We report the shear modulus, longitudinal speed of sound, transverse speed of sound and Poisson's ratio of 11 crystals of three elements, calculated at the HSEsol level with the unnamed code.

```
crystal            shear modulus (GPa)  longitudinal speed of sound (km/s)  transverse speed of sound (km/s)  Poisson's ratio
ZrTaC2 (P-3m1)                     226                               7.578                             4.635             0.20
WSiGe (I4mm)                       199                               6.611                             4.192             0.16
Y3InO6 (R3)                         67                               6.595                             3.403             0.32
YInO3 (R3c)                         65                               6.319                             3.207             0.33
Y3MgN (Pm-3m)                       51                               5.722                             3.383             0.23
Y3CdN (Pm-3m)                       71                               5.586                             3.443             0.19
MgScCu2 (Heusler)                   39                               5.166                             2.749             0.30
Ta6AlNi (Pm-3)                      84                               4.665                             2.389             0.32
SrNiF6 (R-3m)                       27                               4.656                             2.415             0.32
Cd3PbSe4 (Pm-3m)                    31                               3.805                             2.027             0.30
CdPb3Se4 (Pm-3m)                    31                               3.500                             1.944             0.28
```

The highest shear modulus in the table belongs to ZrTaC2 (226 GPa), the lowest to SrNiF6 (27 GPa). Crystals with a higher shear modulus tend to have a higher longitudinal speed of sound as well. Compared with YInO3, Ta6AlNi has a higher shear modulus (84 GPa versus 65 GPa) and yet a lower longitudinal speed of sound (4.665 km/s versus 6.319 km/s).